# Point defects in crystals that contain indium: outward shift of the neighbours and defect formation energy

This table holds outward shift of the neighbours and defect formation energy for 6 point defects in crystals that contain indium. The values come from PBE calculations run in SIESTA 5.4.2.

```
crystal   crystal structure                                                defect  mean outward shift of neighbours (Å)  defect formation energy (eV)
InN               rock salt                          In vacancy, cell of 31 atoms                                  0.16                         4.023
AlIn3P4               P-4m2      P-on-In antisite (site 1 of 2), cell of 32 atoms                                 -0.11                         2.227
Sc5InN6                Cmmm             N vacancy (site 4 of 4), cell of 23 atoms                                  0.02                         2.130
Mg4InSb                R-3m                   Mg-on-In antisite, cell of 24 atoms                                  0.00                         1.200
AgInTe2                 R3m  Te vacancy (next to 3 Ag and 1 In), cell of 27 atoms                                 -0.06                         0.977
Y2ScInN4              I-4m2                    Y-on-Sc antisite, cell of 32 atoms                                  0.06                         0.197
```

The outward shifts of the neighbours do not follow the defect formation energies in any recognisable pattern. A mean outward shift of the neighbours of 0.08 Å holds for the 3 crystals that contain nitrogen, compared with -0.06 Å for the others. All defects here are neutral. Their energies are given for atoms exchanged with the pure elements.